For 9 sheets that contain gallium, the band gap, electron affinity and ionisation energy were calculated with PBE0@PBE. The calculations were done in GPAW 26.7.0. The table shows the results. The atomic positions and cells were relaxed with PBEsol beforehand.

<table>
<tr><th>crystal</th><th>band gap (eV)</th><th>electron affinity (eV)</th><th>ionisation energy (eV)</th></tr>
<tr><td>GaS</td><td>4.045</td><td>3.12</td><td>7.2</td></tr>
<tr><td>Ga5In3Se8</td><td>3.313</td><td>3.43</td><td>6.7</td></tr>
<tr><td>GaIn5Te6</td><td>2.881</td><td>3.24</td><td>6.1</td></tr>
<tr><td>GaN</td><td>4.338</td><td>2.25</td><td>6.6</td></tr>
<tr><td>Ga7InSe8</td><td>3.516</td><td>3.19</td><td>6.7</td></tr>
<tr><td>GaIn3Se4</td><td>3.174</td><td>3.58</td><td>6.8</td></tr>
<tr><td>GaIn5Te4Se2</td><td>2.946</td><td>3.31</td><td>6.3</td></tr>
<tr><td>GaIn5Te5Se</td><td>2.518</td><td>3.68</td><td>6.2</td></tr>
<tr><td>Al4Ga2Se5S</td><td>3.553</td><td>3.26</td><td>6.8</td></tr>
</table>

Of all crystals in the table, GaS has the highest ionisation energy, at 7.2 eV. GaIn5Te6 has the lowest ionisation energy, at 6.1 eV. In most cases, a higher ionisation energy goes with a larger band gap. Comparing GaIn3Se4 and GaN shows an exception. The ionisation energy is higher for GaIn3Se4 (6.8 eV) than for GaN (6.6 eV). The band gap, however, is smaller for GaIn3Se4 (3.174 eV) than for GaN (4.338 eV).